The following table gives the distance to the site's neighbours and density of states near the Fermi level of 13 lutetium-doped crystals. Every value in it was calculated with HSE06 in the unnamed plane-wave code.

| crystal | crystal structure | defect | mean distance to neighbours (Å) | DOS within 0.4 eV of the Fermi level (states/eV per atom) |
|---|---|---|---|---|
| ScB2 | P6/mmm | Lu-doped, cell of 54 atoms | 2.5505 | 0.22 |
| MoN | P6_3/mmc | Lu-doped, cell of 32 atoms | 2.2800 | 0.29 |
| Sc2C | CdI2 type | Lu-doped, cell of 27 atoms | 2.3829 | 0.55 |
| HfN | rock salt | Lu-doped, cell of 54 atoms | 2.3037 | 0.23 |
| MoP | WC type | Lu-doped, cell of 36 atoms | 2.5588 | 0.32 |
| Nb | bcc | Lu-doped, cell of 32 atoms | 2.9673 | 1.15 |
| YC2 | I4/mmm | Lu-doped, cell of 24 atoms | 2.5939 | 0.22 |
| YB4 | P4/mbm | Lu-doped, cell of 40 atoms | 2.8009 | 0.09 |
| Au5Sn | R32 | Lu-doped, cell of 24 atoms | 3.0105 | 0.27 |
| ScZr3Co8 | R3m | Lu-doped, cell of 48 atoms | 2.8826 | 0.78 |
| Ru | hcp | Lu-doped, cell of 36 atoms | 2.7494 | 0.64 |
| Ag | fcc | Lu-doped, cell of 27 atoms | 2.9744 | 0.28 |
| Pt | fcc | Lu-doped, cell of 36 atoms | 2.7990 | 1.06 |

I can make out no clear relation between density of states near the Fermi level and distance to the site's neighbours in this table. If we sort the table by density of states near the Fermi level, Lu-doped YB4 comes at one end with 0.09 states/eV per atom and Lu-doped Nb at the other with 1.15 states/eV per atom.